Here you will find 9 crystals that contain scandium, each with its volume per atom, minimum direct gap and density. None of these values are measured. They come from LDA calculations run in GPAW 26.7.0.

```
crystal                volume per atom (Å³)  minimum direct gap (eV)  density (g/cm³)
ScAuSn (half-Heusler)                  21.4                      1.4              9.3
ScAgSe2 (P-3m1)                        20.0                      0.8              6.4
LaYSc2O6 (P-3m1)                       13.6                      3.2              5.0
KScTe2 (R-3m)                          29.8                      1.2              4.7
ScGaN2 (P-4m2)                         12.6                      2.9              4.7
Sc2Si2O7 (Fd-3m)                        8.9                      3.9              4.4
ScPO4 (I4_1/amd)                       10.2                      5.1              3.8
NaScO2 (R-3m)                          11.1                      4.7              3.7
ScAlN2 (P3m1)                          11.9                      3.3              3.5
```

As a rule, the minimum direct gap is smaller where the volume per atom is larger. This is a tendency, not a strict law. ScAuSn and ScAgSe2 are an example where the tendency fails: the volume per atom of ScAuSn is larger (21.4 Å³ against 20.0 Å³), and still its minimum direct gap, 1.4 eV, is larger than the 0.8 eV found for ScAgSe2. Densities from LDA are usually slightly too high, because the volumes it gives are slightly smaller than measured.